### Calculated formation energies for crystals that contain zinc

The 19 crystals that contain zinc in the table come with their formation energies. These are PBE+U results from VASP. Mean atomic masses were not calculated. They were taken from the formulas.

```
crystal      structure  mean atomic mass (u)  formation energy (eV/atom)
GdY2Zn4Sn4        Immm                  97.4                      -0.398
Pr4EuZnTl2      I4/mcm                 148.7                      -0.228
V2Zn4O9          P-3c1                  33.8                      -1.989
Sm4EuZn3Be2     P4/mmm                  96.8                      -0.072
Na2MnZnF7         Imma                  27.2                      -2.833
V2ZnO4          I4_1/a                  33.0                      -2.364
Gd2Zn9Co3         Cmcm                  77.1                      -0.165
Ca2EuZn9Ni6     P6/mmm                  65.1                      -0.298
V3Zn2O8           P31c                  31.7                      -2.249
Cs3ZnNi2F9    P6_3/mmc                  50.2                      -2.667
Zn4CrAlO7     P6_3/mmc                  34.8                      -2.195
GdZn3As3          Pnma                  82.6                      -0.494
ZnCoNiF6        P4_2nm                  33.0                      -2.442
Na2V2ZnO7      P-42_1m                  27.1                      -2.274
ZnFe8Co3O16      P-4m2                  33.7                      -1.658
MgZnCrO4        P4_322                  29.4                      -2.226
Zn4GaCoO7     P6_3/mmc                  38.6                      -1.725
CaZn3Cr4O12       Im-3                  31.8                      -2.035
LiZnNiF6         P-31c                  27.2                      -2.436
```

The highest formation energy in the table belongs to Sm4EuZn3Be2, at -0.072 eV/atom. The lowest belongs to Na2MnZnF7, at -2.833 eV/atom. A higher mean atomic mass mostly goes with a higher formation energy here.

The tendency does not hold for Cs3ZnNi2F9 compared with CaZn3Cr4O12. Cs3ZnNi2F9 has the higher mean atomic mass, 50.2 u against 31.8 u. Its formation energy of -2.667 eV/atom is still lower than the -2.035 eV/atom of CaZn3Cr4O12. Among the entries, 3 contain europium. Their formation energy averages -0.199 eV/atom, while the other crystals average -1.884 eV/atom.